### Lattice parameter a, elastic constant C33, shear modulus and elastic constant C12 of crystals of space group P4mm that contain platinum

Calculations with SevenNet-l3i5, run in SevenNet 0.13.0, supplied the lattice parameter a, elastic constant C33, shear modulus and elastic constant C12 of the 9 crystals of space group P4mm that contain platinum collected in the table below.

| crystal | a (Å) | C33 (GPa) | shear modulus (GPa) | C12 (GPa) |
|---|---|---|---|---|
| TiAlPtRu | 3.137 | 314.4 | 52 | 229.2 |
| Co3Ni3Pt2 | 3.667 | 298.5 | 93 | 211.1 |
| CoNiCu3Pt | 2.674 | 153.6 | 48 | 112.4 |
| Fe2Pd3Pt3 | 3.928 | 280.2 | 69 | 182.7 |
| Al3CoNiPt | 2.883 | 189.8 | 38 | 163.9 |
| Al3NiPtRh | 3.000 | 190.3 | 30 | 182.1 |
| CoNiPtRu3 | 2.686 | 233.5 | 72 | 190.7 |
| TiAlCuPt | 2.912 | 179.4 | 23 | 128.2 |
| Co2PdPt | 2.694 | 261.3 | 76 | 66.8 |

There is a general trend linking the two properties. Crystals whose lattice parameter a is larger mostly have an elastic constant C33 that is higher too. The trend does not always hold. TiAlCuPt has a larger lattice parameter a than CoNiPtRu3 (2.912 Å against 2.686 Å), yet its elastic constant C33 is lower: 179.4 GPa compared with 233.5 GPa.